## Computed electron affinity and minimum direct gap for a set of sheets that contain bismuth

The table below collects the electron affinity and minimum direct gap for 7 sheets that contain bismuth. Every value comes from an rVV10 calculation carried out in VASP.

```
crystal            form  electron affinity (eV)  minimum direct gap (eV)
SiBiTe3        3 layers                     4.4                     0.81
InBiI2Br4      3 layers                     4.8                     2.01
Bi2Te3     single layer                     4.7                     0.99
GeBi2Te4       2 layers                     4.5                     0.59
BiSe2          3 layers                     4.3                     0.77
GeBiTe3        3 layers                     4.8                     0.43
Bi4Se3S3   single layer                     4.5                     1.12
```

In this table, the electron affinity and the minimum direct gap show no clear relation to each other.